The table below lists the defect formation energy and maximum shift of a host atom of 15 tungsten vacancies, calculated with r2SCAN in VASP.

| crystal | crystal structure | defect | defect formation energy (eV) | max. shift of a host atom (Å) |
|---|---|---|---|---|
| WO3 | P-42_1m | W vacancy, cell of 31 atoms | 13.84 | 2.27 |
| ZrW2 | cubic Laves | W vacancy, cell of 23 atoms | 4.47 | 0.08 |
| TaNbW5Mo | R3m | W vacancy (next to 1 Mo, 1 Nb, 3 Ta and 9 W), cell of 31 atoms | 3.75 | 0.09 |
| WMoSi4 | P2_1/m | W vacancy, cell of 23 atoms | 3.49 | 0.07 |
| Ta2W | P4/mmm | W vacancy, cell of 23 atoms | 3.20 | 0.04 |
| W3Si5Ge | Fmm2 | W vacancy (next to 3 Ge and 7 Si), cell of 26 atoms | 2.82 | 0.18 |
| TiWSi4 | F222 | W vacancy, cell of 35 atoms | 2.82 | 0.20 |
| WMo2Si6 | C222 | W vacancy, cell of 35 atoms | 2.72 | 0.12 |
| TiNbW2Si4 | Pmm2 | W vacancy (next to 6 Si, 4 Ti and 2 W), cell of 31 atoms | 1.46 | 0.15 |
| W2C | P-31m | W vacancy, cell of 26 atoms | 1.43 | 0.12 |
| NbAlWC | P6_3mc | W vacancy, cell of 31 atoms | 1.36 | 0.08 |
| Ir3W | P6_3/mmc | W vacancy, cell of 23 atoms | 1.19 | 0.04 |
| TaWO4 | Cmmm | W vacancy, cell of 23 atoms | 0.26 | 0.26 |
| WP | WC type | W vacancy, cell of 35 atoms | 0.08 | 0.05 |
| W2MoN3 | Amm2 | W vacancy (site 2 of 2), cell of 29 atoms | -2.72 | 0.11 |

The maximum shift of a host atom does not follow the defect formation energy in any clear way in this set. The defect energies are given for neutral defects, with atoms exchanged with the pure elements.